Below are change in volume per atom and density of states near the Fermi level of 13 point defects in crystals that contain niobium. All values were calculated with PBEsol in Quantum ESPRESSO 7.5.

```
crystal	crystal structure	defect	change in volume (%)	DOS within 0.4 eV of the Fermi level (states/eV per atom)
NbN	WC type	25% Sn, +0.75% biaxial strain in the (0001) plane	3.73	0.28
TiNbN2	I4_1/amd	6.25% S	3.49	0.43
TiNbB4	P6/mmm	S-doped, cell of 24 atoms	3.20	0.35
TaNbIn2N4	P-6m2	25% C	2.22	0.36
Ti3Ta2Nb3C4	P3m1	8.33% Cl	1.94	0.64
Nb2N	P-31m	11.1% B	1.30	0.38
NbSiC2	R3m	Al-doped, cell of 28 atoms	1.03	0.38
TaNbCN	R3m	25% O	0.89	0.32
TaNb3N4	P-6m2	C-doped, cell of 32 atoms	0.22	0.23
ZrNbCN	P4/mmm	B-doped, +3.6% biaxial strain in the (001) plane, cell of 32 atoms	0.20	0.37
Ti3NbO8	Cmmm	6.25% N	0.15	0.40
Ba2NbFeO6	P4/mmm	12.5% La	-0.37	0.23
TaNbC	P3m1	25% V	-2.59	0.41
```

Between change in volume per atom and density of states near the Fermi level the table shows no evident link. Change in volume per atom is largest for NbN with 25% Sn (3.73 %) and smallest for TaNbC with 25% V (-2.59 %).